### Computed effective electron mass and minimum direct gap for crystals that contain strontium

For 11 crystals that contain strontium I ran r2SCAN calculations in GPAW to get the effective electron mass and minimum direct gap. The values are in the table. I took the mean atomic mass from the formula, not from the calculations.

| crystal | structure | electron mass (mₑ) | minimum direct gap (eV) | mean atomic mass (u) |
|---|---|---|---|---|
| BaSrTi2O6 | Fm-3m | 0.615 | 2.215 | 41.7 |
| Sr2HgB2O6 | R-3m | 0.389 | 2.042 | 44.9 |
| Sr2ZrSnO6 | I4/m | 0.528 | 4.811 | 48.1 |
| SrTi2PbO6 | Fm-3m | 0.656 | 2.349 | 48.7 |
| SrSnO3 | Pnma | 0.358 | 2.650 | 50.9 |
| SrMoS4 | I4_1/a | 0.908 | 1.052 | 52.0 |
| SrTe2C2N2 | C2/c | 1.044 | 2.707 | 56.4 |
| SrAgSCl | P4/nmm | 0.322 | 1.645 | 65.8 |
| Cs2Sr2BrCl5 | I4/mmm | 0.414 | 5.420 | 69.8 |
| SrAu2O4 | I4_1/a | 2.112 | 1.937 | 77.9 |
| Sr2I2O | Cmmm | 0.636 | 3.336 | 89.0 |

The mean atomic mass does not follow the minimum direct gap in any obvious way here. Cs2Sr2BrCl5 has the largest minimum direct gap in the table (5.420 eV), and SrMoS4 has the smallest minimum direct gap (1.052 eV).